**Values of ionisation energy, band gap and electron affinity calculated for films with (100) faces**

Below are the ionisation energy, band gap and electron affinity of 13 films with (100) faces, obtained from HSE06@PBE calculations in GPAW. Structural relaxation preceded these calculations and used PBE.

| crystal | crystal structure | film | ionisation energy (eV) | band gap (eV) | electron affinity (eV) |
|---|---|---|---|---|---|
| As2Te3(100) | C2/m | 7.0 Å | 5.080 | 0.9 | 4.131 |
| GaTlTeSe(100) | P4/mbm | 8.5 Å | 5.820 | 1.2 | 4.628 |
| CaPbB4C4(100) | I422 | 5.4 Å | 4.906 | 1.2 | 3.678 |
| Sr3Cd3Ge3Te8Se4(100) | – | 13 Å, Se at the surface | 5.771 | 1.3 | 4.513 |
| Al3AsP2(100) | Pmn2_1 | 9.9 Å | 6.042 | 1.7 | 4.347 |
| Si2Sn(100) | I-4m2 | 4.1 Å, H-capped | 5.229 | 2.0 | 3.183 |
| CdSnO3(100) | C2/m | 5.8 Å | 8.276 | 2.3 | 5.988 |
| Al2GaAsN2(100) | P2_1 | 10.3 Å | 5.900 | 2.3 | 3.612 |
| Ga2O3(100) | C2/m | 6.1 Å | 8.414 | 3.7 | 4.728 |
| AlGaO3(100) | C2/m | 11.8 Å | 8.184 | 4.7 | 3.446 |
| CsLiBr2(100) | P4/nmm | 7.8 Å | 6.722 | 5.2 | 1.538 |
| YTaO4(100) | I-4m2 | 4.0 Å | 8.231 | 6.0 | 2.208 |
| SiGeO4(100) | P2_1 | 4.4 Å | 9.735 | 6.1 | 3.601 |

Ordered by band gap, the crystals fall roughly into the same order of ionisation energy. The trend does not hold for CsLiBr2(100) relative to CdSnO3(100). The band gap is larger for CsLiBr2(100) (5.2 eV) than for CdSnO3(100) (2.3 eV), while the ionisation energy is lower for CsLiBr2(100) (6.722 eV) than for CdSnO3(100) (8.276 eV). The 5 crystals that contain oxygen have a mean band gap of 4.6 eV, the others one of 2.0 eV.